### Crystals of space group Pmm2: volume per atom and formation energy

Here you will find 8 crystals of space group Pmm2, each with its volume per atom and formation energy. None of these values are measured. They come from PBEsol calculations run in VASP.

| crystal | volume per atom (Å³) | formation energy (eV/atom) |
|---|---|---|
| Au12Sn3Sb | 18.559 | -0.0520 |
| Cd2AgAu | 18.207 | -0.1307 |
| Al2SnPbO6 | 17.705 | -1.6244 |
| Au3Pd3Sn2 | 16.937 | -0.2941 |
| ZnCd3Cu4Ag4 | 16.142 | 0.0860 |
| CoPdAsP | 14.220 | -0.3419 |
| KScHf2O6 | 13.575 | -3.2181 |
| KLaHfTiO6 | 12.811 | -3.2859 |

As a rule, the volume per atom is larger where the formation energy is higher. This is a tendency, not a strict law. Compare ZnCd3Cu4Ag4 with Cd2AgAu. Although ZnCd3Cu4Ag4 has the higher formation energy (0.0860 eV/atom, against -0.1307 eV/atom), its volume per atom of 16.142 Å³ is smaller than the 18.207 Å³ of Cd2AgAu. If you separate the 3 crystals that contain gold from the others, their mean volume per atom is 17.901 Å³, against 14.891 Å³ for the remainder.